## Transverse speed of sound, elastic constant C12 and volume per atom in a set of crystals of space group P4/mmm

The table below lists the transverse speed of sound, elastic constant C12 and volume per atom of 10 crystals of space group P4/mmm, as calculated with PET-OMat-S in UPET 0.3.1.

```
crystal    transverse speed of sound (km/s)  C12 (GPa)  volume per atom (Å³)
NaLaBiI                               1.679         31                 36.39
In4NiAg                               1.820         37                 22.49
ZnPbS2                                2.150         47                 22.46
TiAl5Ir                               3.445         57                 16.45
BePbS2                                2.439         57                 21.10
Ni2AuSn                               1.868         95                 14.84
Sr2VSbO6                              3.882         97                 13.11
InAuPd2                               1.938        104                 17.11
BaHfAl2O6                             3.982        167                 10.71
ZrTi2NbN4                             4.645        222                 10.73
```

The elastic constant C12 and the volume per atom tend to move in opposite directions: where the elastic constant C12 is higher, the volume per atom is usually smaller. An exception is InAuPd2. Its elastic constant C12 of 104 GPa exceeds the 95 GPa of Ni2AuSn, but its volume per atom, 17.11 Å³, is larger than that of Ni2AuSn, 14.84 Å³. The largest volume per atom is found for NaLaBiI and the smallest for BaHfAl2O6.